**Crystals of space group Pnma that contain aluminium: formation energy and band gap**

In the following table, 14 crystals of space group Pnma that contain aluminium are compared by their formation energy and band gap. These values come from calculations with PBEsol in VASP 6.6.1. The mean atomic mass in the table is not a result of the calculations. It follows directly from the formula of each crystal.

```
crystal  formation energy (eV/atom)  mean atomic mass (u)  band gap (eV)
YAlO3                         -3.47                    33            5.6
Al2SiO5                       -3.04                    20            5.0
AlPO4                         -2.68                    20            5.5
Al2GeO5                       -2.60                    26            3.7
Al2SnO5                       -2.48                    32            2.5
AlHO2                         -2.43                    15            5.9
ScAlAs2                       -0.72                    55            0.0
AlNi                          -0.58                    43            0.0
AlHSe2                        -0.51                    46            2.0
AlAu                          -0.43                   112            0.0
Al3Ni                         -0.42                    35            0.0
TiAl                          -0.39                    37            0.0
AlSiP3                        -0.34                    30            0.2
AlInTe2                       -0.27                    99            0.0
```

The band gap and the mean atomic mass tend to move in opposite directions, so a larger band gap usually comes with a lower mean atomic mass. YAlO3 and Al2GeO5 go against this tendency. YAlO3 has the larger band gap of the two (5.6 eV against 3.7 eV), but its mean atomic mass (33 u) is higher than that of Al2GeO5 (26 u). The series Al2SiO5 5.0 eV, Al2GeO5 3.7 eV, Al2SnO5 2.5 eV changes only one element, which moves down a group of the periodic table. The band gap decreases at each step.